### Young's modulus and lattice parameter a of crystals of space group R3

Unnamed-code calculations at the PBE+D3(BJ) level were carried out for 6 crystals of space group R3, and the resulting Young's modulus and lattice parameter a are tabulated below.

\begin{tabular}{lrr}
\hline
crystal & Young's modulus (GPa) & a (Å) \\
\hline
Mg2SiSnO6 & 240.48 & 5.0540 \\
ZnCdSn2O6 & 115.92 & 5.4421 \\
SnSb2O6 & 46.11 & 5.6348 \\
Sc2Br3F3 & 21.22 & 6.1866 \\
Sc2Br3Cl3 & 21.47 & 6.5132 \\
Sc2I3Br3 & 22.30 & 6.9176 \\
\hline
\end{tabular}

Where the lattice parameter a is larger, the Young's modulus is, as a rule, lower. Against this trend, the Young's modulus of Sc2I3Br3 (22.30 GPa) is higher than that of Sc2Br3F3 (21.22 GPa), even though the lattice parameter a of Sc2I3Br3 (6.9176 Å) is larger than that of Sc2Br3F3 (6.1866 Å). The largest lattice parameter a in the table is found for Sc2I3Br3 (6.9176 Å), the smallest for Mg2SiSnO6 (5.0540 Å).